**Minimum direct gap and volume per atom for a set of crystals that contain sodium**

The minimum direct gap and volume per atom of 12 crystals that contain sodium were computed with VASP 6.6.1, using r2SCAN+D3(BJ), and are shown in the following table.

```
crystal	minimum direct gap (eV)	volume per atom (Å³)
CsNaF2 (R-3m)	6.3	18.557
Na2La2SbCl5 (I4/mmm)	0.3	33.751
Na2La2NCl5 (I4/mmm)	0.2	27.139
RbNaF2 (R-3m)	6.7	16.409
NaHf2HO5 (Cm)	3.5	12.377
Na2O (antifluorite)	2.8	13.455
Na2Te (antifluorite)	2.8	31.157
NaSrIn3P4 (P-43m)	0.7	27.226
Na2La2AsCl5 (I4/mmm)	0.3	31.345
Na4BrCl3 (Pm-3m)	5.8	22.472
NaTlF2 (R-3m)	3.1	15.957
Na2La2BiCl5 (I4/mmm)	0.3	34.388
```

On the whole, a larger minimum direct gap goes together with a smaller volume per atom in this table. The tendency does not hold for Na4BrCl3 and Na2O. With 5.8 eV against 2.8 eV, Na4BrCl3 has the larger minimum direct gap, but with 22.472 Å³ against 13.455 Å³, its volume per atom is larger. The minimum direct gap ranges from 0.2 eV for Na2La2NCl5 to 6.7 eV for RbNaF2. Averaged over the 4 crystals that contain lanthanum, the minimum direct gap is 0.3 eV. The remaining crystals give a mean of 4.0 eV.